# Formation energy and maximum atomic spin moment of crystals that contain iron

For 10 crystals that contain iron, the formation energy and maximum atomic spin moment were calculated with LDA in Quantum ESPRESSO 7.5, and the results are collected below. The mean atomic mass listed here follows from the formula and is not an outcome of the calculations.

| crystal | structure | mean atomic mass (u) | formation energy (eV/atom) | max. spin moment of an atom (μB) |
|---|---|---|---|---|
| MnFe | CsCl type | 55.39 | 0.1016 | 1.649 |
| Fe5Co3B4 | Cm | 41.61 | −0.3796 | 1.743 |
| MnFe2Ni3 | P4/mmm | 57.12 | −0.0072 | 2.262 |
| FeCoPb2O6 | Fm-3m | 62.52 | −1.3350 | 2.365 |
| MnFeCo3Ni3 | Pmmm | 57.96 | 0.0125 | 2.588 |
| FeNi | CsCl type | 57.27 | 0.1324 | 2.592 |
| Fe5Co3Pd2 | P4/mmm | 66.89 | 0.0258 | 2.703 |
| MnFeCo3Pt3 | Pmmm | 109.10 | −0.0625 | 2.829 |
| Fe2NiPdPt2 | Cm | 111.16 | −0.1142 | 2.890 |
| MnFeCo3Pd3 | Pmmm | 75.86 | 0.0925 | 2.946 |

- On the whole, the maximum atomic spin moment is larger where the mean atomic mass is higher, although the rule is not strict.
- Not every pair fits, however. Compared with FeNi, FeCoPb2O6 has the higher mean atomic mass, 62.52 u against 57.27 u, and still its maximum atomic spin moment of 2.365 μB is smaller than the 2.592 μB of FeNi.
- Going down the group in the series MnFeCo3Ni3 2.588 μB, MnFeCo3Pd3 2.946 μB, MnFeCo3Pt3 2.829 μB, the maximum atomic spin moment does not change in one direction.
- Among these crystals, MnFe has the smallest maximum atomic spin moment, 1.649 μB, and MnFeCo3Pd3 the largest, 2.946 μB.